This table lists the band gaps of 16 crystals that contain oxygen, as calculated with PW91 in Quantum ESPRESSO. The crystal structures had been relaxed with PBE before these calculations. The mean atomic mass is not a calculated result but follows from the formula.

```
crystal     structure  mean atomic mass (u)  band gap (eV)
Sr2TiNbO6      P4/mmm                  41.2          0.000
InAgO2           R-3m                  63.7          0.213
ZnO          wurtzite                  40.7          0.764
TiSn3O8         I-42m                  44.3          1.699
HfTiPb2O6        P4mm                  73.7          1.760
SnO2           P6_222                  50.2          1.801
Sr2TiSnO6      P4/mmm                  43.8          1.894
PbTiO3           P4mm                  60.6          1.972
KNbO3             R3m                  36.0          2.471
Zr2HfTiO8          Cm                  44.7          2.857
AlGaO3             Cm                  28.9          3.026
NaLiTaNbO6         R3                  40.0          3.226
LiTaO3           Cmcm                  47.2          3.693
KTaO3            Cmcm                  53.6          4.130
ZrO2             Pbcn                  41.1          4.238
HfO2         P4_2/nmc                  70.2          4.783
```

- Band gap ranges from 0.000 eV for Sr2TiNbO6 to 4.783 eV for HfO2.
- Across the table, knowing the band gap of a crystal says little about its mean atomic mass.
- Band gap averages 3.683 eV among the 3 crystals that contain tantalum and 2.114 eV among the others.